The lattice parameter c, minimum direct gap, mean nearest-neighbour distance and density of crystals of space group P-3 that contain sulfur

This section records the lattice parameter c, minimum direct gap, mean nearest-neighbour distance and density calculated for 6 crystals of space group P-3 that contain sulfur. All values came from PBEsol calculations carried out in VASP 6.6.1. The calculations said nothing about whether all of these crystals could be made. Several of them had only been proposed on paper.

```
crystal	c (Å)	minimum direct gap (eV)	mean nearest-neighbour distance (Å)	density (g/cm³)
Na2SnAs2S6	6.633	1.495	2.4315	3.4
Tl2SnAs2S6	7.143	1.147	2.4526	5.3
K2SnAs2S6	7.230	1.562	2.4649	3.2
K2TiSb2S6	7.290	0.771	2.6093	3.4
K2HfSb2S6	7.324	1.786	2.6708	4.0
K2ZrSb2S6	7.350	1.528	2.6863	3.5
```

- The order of the crystals by lattice parameter c matched their order by mean nearest-neighbour distance without exception.
- Along the series K2TiSb2S6 7.290 Å, K2ZrSb2S6 7.350 Å, K2HfSb2S6 7.324 Å, steps down the group did not all move the lattice parameter c in the same direction.
- The lattice parameter c ranged from 6.633 Å for Na2SnAs2S6 to 7.350 Å for K2ZrSb2S6.
- For the 3 crystals in the table that contain tin, the lattice parameter c averaged 7.002 Å. The remaining crystals averaged 7.321 Å.